Calculated Young's modulus, maximum zone-centre phonon frequency without LO shift and Poisson's ratio of crystals that contain titanium

The table lists the Young's modulus, maximum zone-centre phonon frequency without LO shift and Poisson's ratio of 10 crystals that contain titanium, all calculated with MACE-MPA-0+D3(BJ) in MACE.

| crystal | structure | Young's modulus (GPa) | max. phonon at Γ, no LO shift (cm⁻¹) | Poisson's ratio |
|---|---|---|---|---|
| TiZnAs2S8 | C2 | 36.9 | 392.3 | 0.2862 |
| TiZn2GeO6 | R3 | 140.6 | 678.0 | 0.3630 |
| TiSnS4 | P3m1 | 65.2 | 358.0 | 0.2626 |
| TiO2 | I4_1/amd | 148.9 | 565.7 | 0.3629 |
| Ce2TiO6 | P-3m1 | 185.4 | 568.3 | 0.3445 |
| ZrHfTi2S8 | Pm | 92.8 | 344.8 | 0.3091 |
| ScTiO3 | Pmn2_1 | 249.1 | 640.5 | 0.2809 |
| Mg2TiSiO6 | Cm | 168.2 | 893.4 | 0.3300 |
| Ba2TiSiO6 | Fm-3m | 306.2 | 677.7 | 0.2380 |
| Ti2BrN2Cl | Pmm2 | 77.7 | 587.9 | 0.2177 |

Of all entries, TiZn2GeO6 shows the highest Poisson's ratio and Ti2BrN2Cl the lowest, with 0.3630 and 0.2177 respectively. For these crystals, knowing the Poisson's ratio says little about the maximum zone-centre phonon frequency without LO shift. The 6 crystals that contain oxygen have a mean Poisson's ratio of 0.3199, the others one of 0.2689. TiZnAs2S8 and ScTiO3 have nearly the same Poisson's ratio (0.2862 and 0.2809) but clearly different maximum zone-centre phonon frequencies without LO shift: 392.3 cm⁻¹ and 640.5 cm⁻¹.